We computed the bulk modulus, volume per atom and shear modulus of 6 crystals of three elements at the PBE level in SIESTA, and the table gathers the values.

| crystal | bulk modulus (GPa) | volume per atom (Å³) | shear modulus (GPa) |
|---|---|---|---|
| TiSnSe4 (Imma) | 32 | 26.4 | 17 |
| HgAl2Se4 (spinel) | 67 | 23.8 | 22 |
| Li2MgHg (P4/mmm) | 37 | 18.3 | 18 |
| TiTaRu2 (Heusler) | 235 | 15.4 | 74 |
| YGaO3 (P3m1) | 80 | 13.1 | 45 |
| TiSiC2 (P3m1) | 174 | 12.0 | 81 |

The volume per atom is largest for TiSnSe4 (26.4 Å³) and smallest for TiSiC2 (12.0 Å³). Crystals with a higher shear modulus mostly show a smaller volume per atom, although not every pair need follow this. One departure concerns HgAl2Se4 and Li2MgHg. With 22 GPa, HgAl2Se4 has a higher shear modulus than Li2MgHg with 18 GPa, but its volume per atom is larger: 23.8 Å³ compared with 18.3 Å³.